## Minimum direct gap, surface energy relative to the bulk and H2, ionisation energy and electron affinity computed for films that contain silicon

For this table I ran Quantum ESPRESSO 7.5 with PBE on 9 films that contain silicon and took their minimum direct gap, surface energy relative to the bulk and H2, ionisation energy and electron affinity from the output.

```
crystal        crystal structure              film  minimum direct gap (eV)  surface energy against bulk and H2 (J/m²)  ionisation energy (eV)  electron affinity (eV)
SiGe5(010)                  Imm2   6.1 Å, H-capped                      1.5                                       0.32                    4.74                   3.531
SiGe(010)                   Pmm2   5.9 Å, H-capped                      1.6                                       0.21                    4.76                   3.197
Si2Ge3Sn(100)             Pmn2_1   4.1 Å, H-capped                      2.0                                       0.25                    4.99                   3.100
SiSn(010)                   Imm2   7.4 Å, H-capped                      1.0                                       0.22                    4.75                   3.768
Si2Ge(001)                  C2/m  10.1 Å, H-capped                      1.5                                       0.28                    4.92                   3.643
SiC(110)             zinc blende   4.6 Å, H-capped                      2.9                                      -0.11                    5.26                   2.519
Si3Sn(11-20)                P3m1   6.1 Å, H-capped                      2.4                                       0.12                    5.13                   3.150
Si3Ge(010)                  Imm2   6.4 Å, H-capped                      1.1                                       0.17                    4.69                   3.787
SiGe3(11-20)                P3m1   8.0 Å, H-capped                      1.6                                       0.24                    4.74                   3.354
```

Where the ionisation energy is higher, the electron affinity is mostly smaller. One case that goes against this is Si2Ge(001) and SiGe3(11-20): Si2Ge(001) has the higher ionisation energy of the two (4.92 eV against 4.74 eV), yet its electron affinity of 3.643 eV is larger than the 3.354 eV of SiGe3(11-20). Split by whether they contain germanium, the crystals give mean ionisation energies of 4.81 eV (those 6) and 5.05 eV (the rest).